For each of 10 films with (100) faces, the table shows the work function and density of states near the Fermi level. These figures were computed with BLYP, using SIESTA. Before these calculations, the structures had been relaxed with PBE.

| crystal | crystal structure | film | work function (eV) | DOS within 0.2 eV of the Fermi level (states/eV per atom) |
|---|---|---|---|---|
| IrWO4(100) | Cmmm | 13.2 Å | 5.4 | 0.47 |
| NiPt(100) | – | 9 Å, Pt at the surface | 4.9 | 1.63 |
| CuAu2Pt3(100) | C2/m | 17.3 Å | 4.9 | 0.59 |
| Ni2CuPt(100) | – | 9 Å, Cu at the surface | 4.3 | 1.31 |
| Co2NiSi6(100) | Immm | 3.8 Å | 4.2 | 0.52 |
| Ni2Pd(100) | Immm | 6.6 Å | 3.9 | 1.87 |
| WMo4(100) | C2/m | 12.9 Å | 3.5 | 0.74 |
| HfTiN(100) | Pmn2_1 | 4.7 Å | 2.7 | 1.01 |
| YTiSi(100) | P4/nmm | 6.1 Å | 2.6 | 1.17 |
| Sr2CuO3(100) | Immm | 3.6 Å | 0.3 | 0.35 |

At one end of the density of states near the Fermi level column stands Ni2Pd(100) with 1.87 states/eV per atom. At the other end stands Sr2CuO3(100) with 0.35 states/eV per atom. The work function does not follow the density of states near the Fermi level in any consistent way here.